**Crystals of space group Imm2 that contain selenium: density of states near the Fermi level and formation energy**

For 12 crystals of space group Imm2 that contain selenium, the density of states near the Fermi level and formation energy given here were calculated with PBEsol, using GPAW. The mean atomic mass is not a result of the calculations but follows directly from the formula.

| crystal | DOS within 0.2 eV of the Fermi level (states/eV per atom) | formation energy (eV/atom) | mean atomic mass (u) |
|---|---|---|---|
| BiSb3Te5Se | 0.595 | −0.02 | 129 |
| Cd2SnTeSe2 | 0.225 | −0.39 | 105 |
| PtGe2Te2Se | 0.372 | −0.04 | 112 |
| Cu2GeSe3 | 0.150 | −0.23 | 73 |
| BiSbTe2Se | 0.648 | −0.05 | 133 |
| BiSb3Te4Se2 | 0.598 | −0.02 | 124 |
| In2Sb2Te4SeS | 0.354 | −0.14 | 109 |
| Zn2SnSeS2 | 0.208 | −0.44 | 65 |
| Hg2SnTeSe2 | 0.296 | −0.23 | 134 |
| ScSbTe2Se | 0.442 | −0.47 | 100 |
| BiP3Te4Se2 | 0.536 | 0.13 | 97 |
| Cd2SnSeS2 | 0.148 | −0.49 | 81 |

Where the density of states near the Fermi level is higher, the formation energy is mostly higher as well. For ScSbTe2Se (density of states near the Fermi level 0.442 states/eV per atom, formation energy −0.47 eV/atom) and Cu2GeSe3 (density of states near the Fermi level 0.150 states/eV per atom, formation energy −0.23 eV/atom), the tendency fails: the higher density of states near the Fermi level belongs to ScSbTe2Se, yet its formation energy is lower. The density of states near the Fermi level is highest for BiSbTe2Se and lowest for Cd2SnSeS2, with values of 0.648 states/eV per atom and 0.148 states/eV per atom. For the 4 crystals in the table that contain bismuth, the mean density of states near the Fermi level comes to 0.594 states/eV per atom. The remaining crystals have a mean of 0.274 states/eV per atom.